### Table of mean nearest-neighbour distance, maximum atomic spin moment and density, crystals of space group I4mm

The table below lists mean nearest-neighbour distance, maximum atomic spin moment and density for 12 crystals of space group I4mm, calculated with PBEsol in VASP 6.6.1. Mean atomic mass is fixed by composition and is listed for reference, not as a result.

| crystal | mean nearest-neighbour distance (Å) | max. spin moment of an atom (μB) | density (g/cm³) | mean atomic mass (u) |
|---|---|---|---|---|
| CsKMnF4 | 2.2985 | 4.5 | 3.995 | 43 |
| GdAl3Ni | 2.4689 | 6.8 | 5.575 | 59 |
| SrCeAlO4 | 2.0562 | 0.9 | 6.198 | 46 |
| SrNdCrO4 | 2.0640 | 3.0 | 6.538 | 50 |
| EuIn2SiGe | 2.7502 | 6.6 | 6.886 | 96 |
| SmMn2AlAs | 2.5417 | 5.3 | 7.101 | 72 |
| GdAl3Au | 2.6140 | 6.8 | 7.458 | 87 |
| EuNiGe3 | 2.4802 | 6.5 | 7.970 | 86 |
| Mn2Fe2Co | 2.3975 | 2.5 | 8.537 | 56 |
| ZrHfCrN3 | 2.1111 | 2.5 | 9.285 | 61 |
| EuIrGe3 | 2.5652 | 6.5 | 9.695 | 112 |
| MnCoPt | 2.4674 | 2.9 | 13.580 | 103 |

- Sorting by maximum atomic spin moment roughly sorts by mean nearest-neighbour distance as well, with a larger maximum atomic spin moment usually meaning a larger mean nearest-neighbour distance.
- Compare GdAl3Ni with EuIrGe3: maximum atomic spin moment 6.8 μB against 6.5 μB, so GdAl3Ni has the larger maximum atomic spin moment. Its mean nearest-neighbour distance, 2.4689 Å, is still smaller than the 2.5652 Å of EuIrGe3.
- A further exception is SrNdCrO4 against Mn2Fe2Co. SrNdCrO4 has 3.0 μB for maximum atomic spin moment and Mn2Fe2Co has 2.5 μB, so SrNdCrO4 has the larger maximum atomic spin moment, while the mean nearest-neighbour distance of SrNdCrO4 (2.0640 Å) is smaller than that of Mn2Fe2Co (2.3975 Å).
- The largest mean nearest-neighbour distance in the table belongs to EuIn2SiGe (2.7502 Å), the smallest to SrCeAlO4 (2.0562 Å).

Caveat: the calculations say nothing about synthesis. Some of these crystals exist only on paper.